**Fermi velocity, mean nearest-neighbour distance and density of states near the Fermi level for a set of crystals of space group Cmmm**

Here are 6 crystals of space group Cmmm with their Fermi velocity, mean nearest-neighbour distance and density of states near the Fermi level, all calculated with PBE in the unnamed code.

<table>
<tr><th>crystal</th><th>mean Fermi velocity (×10⁵ m/s)</th><th>mean nearest-neighbour distance (Å)</th><th>DOS within 0.2 eV of the Fermi level (states/eV per atom)</th></tr>
<tr><td>MnCo3</td><td>2.176</td><td>2.443</td><td>1.6</td></tr>
<tr><td>ZrTi2O</td><td>2.862</td><td>2.152</td><td>0.7</td></tr>
<tr><td>FeCo</td><td>3.765</td><td>2.451</td><td>0.8</td></tr>
<tr><td>TaMn</td><td>4.062</td><td>2.569</td><td>1.0</td></tr>
<tr><td>VSi</td><td>4.358</td><td>2.482</td><td>0.7</td></tr>
<tr><td>TaNb</td><td>5.339</td><td>2.868</td><td>1.4</td></tr>
</table>

- TaNb has the largest mean nearest-neighbour distance in the table, 2.868 Å, and ZrTi2O the smallest, 2.152 Å.
- On the whole, the mean nearest-neighbour distance rises with the Fermi velocity: where the Fermi velocity is higher, the mean nearest-neighbour distance tends to be larger too.
- ZrTi2O and MnCo3 go against this: ZrTi2O has the higher Fermi velocity (2.862 ×10⁵ m/s against 2.176 ×10⁵ m/s), yet its mean nearest-neighbour distance is smaller, 2.152 Å against 2.443 Å.